# Table of outward shift of the neighbours, maximum shift of a host atom and gap between filled and empty levels for point defects in crystals that contain sulfur

The table lists 6 point defects in crystals that contain sulfur with their outward shift of the neighbours, maximum shift of a host atom and gap between filled and empty levels. All values were calculated with PBE+D3(BJ) in VASP 6.6.1.

```
crystal    crystal structure                                              defect  mean outward shift of neighbours (Å)  max. shift of a host atom (Å)  gap between filled and empty levels (eV)
W2Mo2Se7S               P3m1   Se-on-W antisite (next to 6 Se), cell of 36 atoms                                   0.1                           0.18                                     0.000
WMoSeS3                 P3m1                  Mo-on-W antisite, cell of 24 atoms                                   0.0                           0.01                                     0.725
WSeS                   P-6m2  W vacancy (next to 3 S and 3 Se), cell of 35 atoms                                   0.0                           0.15                                     0.000
MoSeS                  P-6m2                  S-on-Se antisite, cell of 24 atoms                                   0.0                           0.02                                     0.679
In2SeS                    Cm    S-on-Se antisite (site 2 of 3), cell of 36 atoms                                   0.0                           0.04                                     0.518
Sb2Te2S                   P1    Sb-on-S antisite (site 1 of 3), cell of 30 atoms                                   0.0                           0.24                                     0.000
```

A larger maximum shift of a host atom tends to go with a smaller gap between filled and empty levels. The rule does not hold for every pair. The mean gap between filled and empty levels is 0.468 eV for the 3 crystals that contain molybdenum. It is 0.173 eV for the remaining crystals.